## Density of states near the Fermi level and work function of films with (11-20) faces, calculated values

For this sheet I ran r2SCAN calculations in the unnamed plane-wave code on 11 films with (11-20) faces. The table gives the resulting density of states near the Fermi level and work function. Before these calculations, I relaxed the crystal structures with PBE.

```
crystal          crystal structure                    film  DOS within 0.2 eV of the Fermi level (states/eV per atom)  work function (eV)
WSiC2(11-20)                P6_3mc                   7.8 Å                                                       0.26                4.66
Al3NiPt(11-20)                   –  8 Å, Al at the surface                                                       0.32                4.77
ZrHfCN(11-20)                  R3m                   4.9 Å                                                       0.32                3.23
PtTeSe(11-20)                 P3m1                   9.8 Å                                                       0.33                5.10
ZrHf3CN3(11-20)                R3m                   8.1 Å                                                       0.44                3.14
ZrNbN2(11-20)                P-6m2                   9.2 Å                                                       0.50                3.89
HfNbW2C3(11-20)                R3m                   6.3 Å                                                       0.51                3.76
CuPt(11-20)                   R-3m                   9.6 Å                                                       0.52                4.86
TiMoN2(11-20)             P6_3/mmc                   7.2 Å                                                       0.53                3.65
TiNbAlC(11-20)              P6_3mc                   7.7 Å                                                       0.56                3.35
Ni3CuSn2(11-20)              P-6m2                   8.6 Å                                                       0.57                4.57
```

I looked for a connection between the work function and the density of states near the Fermi level but see none that is clear. The density of states near the Fermi level ranges from 0.26 states/eV per atom for WSiC2(11-20) up to 0.57 states/eV per atom for Ni3CuSn2(11-20). Of the crystals in the table, 3 contain niobium. Their mean density of states near the Fermi level is 0.52 states/eV per atom, against 0.41 states/eV per atom for the remaining ones.